This table gives calculated values of the Young's modulus, band gap and bulk modulus for 10 crystals of space group P4/mmm. The calculations used PBE+D3 as implemented in CP2K.

| crystal | Young's modulus (GPa) | band gap (eV) | bulk modulus (GPa) |
|---|---|---|---|
| SrLi4Se2I2 | 29.73 | 2.2 | 25.1 |
| GaAlAs2 | 61.10 | 0.0 | 79.7 |
| Cs2IBr | 17.28 | 3.5 | 11.7 |
| Mg3ZnSe2S2 | 124.74 | 0.0 | 72.8 |
| Rb2IBr | 17.54 | 3.1 | 12.9 |
| GaAlN2 | 439.54 | 0.9 | 240.5 |
| K4HI3 | 15.05 | 3.4 | 11.7 |
| K2IBr | 16.83 | 3.0 | 14.3 |
| K4HF3 | 35.58 | 3.8 | 24.9 |
| Te | 29.22 | 0.0 | 56.9 |

As a rule, a larger band gap goes with a lower bulk modulus, though the pattern is not strict. One counterexample is GaAlN2, whose band gap of 0.9 eV is larger than that of Mg3ZnSe2S2 (0.0 eV), although its bulk modulus, 240.5 GPa, is higher than the 72.8 GPa of Mg3ZnSe2S2. Taking the 5 crystals that contain iodine as a group, their mean band gap is 3.0 eV. The remaining crystals average 0.9 eV.